## Computed degree of spin polarisation near the Fermi level and maximum atomic spin moment for crystals that contain chromium

For this table we took 20 crystals that contain chromium and ran WC calculations in FLEUR to get their degree of spin polarisation near the Fermi level and maximum atomic spin moment. Before any of this, the crystal structures had been relaxed with PBEsol.

| crystal | degree of spin polarisation (%) | max. spin moment of an atom (μB) |
|---|---|---|
| MnCr3S4 (P2/m) | 11.78 | 2.77 |
| TaNbCrN3 (P3m1) | 18.09 | 2.01 |
| MnCr3Te4 (P2/m) | 16.47 | 3.63 |
| Cr2SeS (P3m1) | 93.48 | 3.53 |
| CrHg6 (Fm-3m) | 17.82 | 3.80 |
| Cr2WMoN4 (Pmm2) | 11.22 | 0.84 |
| Cr2BiSb3 (Pm) | 85.44 | 2.08 |
| CrMo2N (P6_3/mmc) | 13.84 | 1.05 |
| CrFe2Si (Heusler) | 98.34 | 1.34 |
| TiNbCrN3 (P3m1) | 8.36 | 2.11 |
| CrH2 (fluorite) | 0.16 | 0.54 |
| Ti2CrN3 (P-3m1) | 12.64 | 1.94 |
| CrCo2Si (Heusler) | 97.62 | 1.93 |
| SmCrGe3 (P6_3/mmc) | 87.48 | 5.50 |
| Li2CrSe2 (P-4m2) | 100.00 | 3.43 |
| TiVCrN3 (P3m1) | 4.46 | 2.09 |
| MnCr4FeB4 (P4/m) | 1.12 | 1.44 |
| TiCrB3 (Cmcm) | 40.30 | 1.03 |
| Zr2Ti2CrN5 (Immm) | 3.33 | 2.39 |
| Ti2CrN3 (Immm) | 20.88 | 1.94 |

The degrees of spin polarisation near the Fermi level and maximum atomic spin moments in the table did not line up in any clear way. CrFe2Si and Li2CrSe2 had nearly the same degree of spin polarisation near the Fermi level, 98.34 % and 100.00 %, but clearly different maximum atomic spin moments, 1.34 μB and 3.43 μB.